The table below lists the c-axis thermal expansion coefficient at 300 K and longitudinal speed of sound of 13 crystals of space group P-3m1. I calculated all values with PBEsol in Quantum ESPRESSO 7.5.

| crystal | c-axis thermal expansion coefficient at 300 K (×10⁻⁶/K) | longitudinal speed of sound (km/s) |
|---|---|---|
| SrZn2As2 | 18 | 4.37 |
| CaCd2P2 | 20 | 4.77 |
| Y2O3 | 14 | 6.23 |
| Al2GaN3 | 8 | 9.83 |
| VMoC2 | 2 | 9.07 |
| SiGe | 4 | 6.21 |
| WMoC2 | 3 | 7.61 |
| La2O3 | 17 | 5.19 |
| ScIn2N3 | 10 | 6.81 |
| SrCd2As2 | 20 | 3.90 |
| CaCd2As2 | 20 | 4.09 |
| CaCd2Sb2 | 20 | 3.47 |
| BaMg2As2 | 15 | 4.76 |

The longitudinal speeds of sound range from 3.47 km/s for CaCd2Sb2 up to 9.83 km/s for Al2GaN3. As a rule of thumb, the longitudinal speed of sound and the c-axis thermal expansion coefficient at 300 K pull in opposite directions here: where the longitudinal speed of sound is higher, the c-axis thermal expansion coefficient at 300 K tends to be smaller. CaCd2P2 and SrZn2As2 break the pattern. With 4.77 km/s, CaCd2P2 has the higher longitudinal speed of sound (against 4.37 km/s for SrZn2As2), while its c-axis thermal expansion coefficient at 300 K of 20 ×10⁻⁶/K is larger than the 18 ×10⁻⁶/K of SrZn2As2. Nearly equal longitudinal speeds of sound need not mean similar c-axis thermal expansion coefficients at 300 K. Y2O3 has 6.23 km/s and 14 ×10⁻⁶/K, SiGe has 6.21 km/s and 4 ×10⁻⁶/K.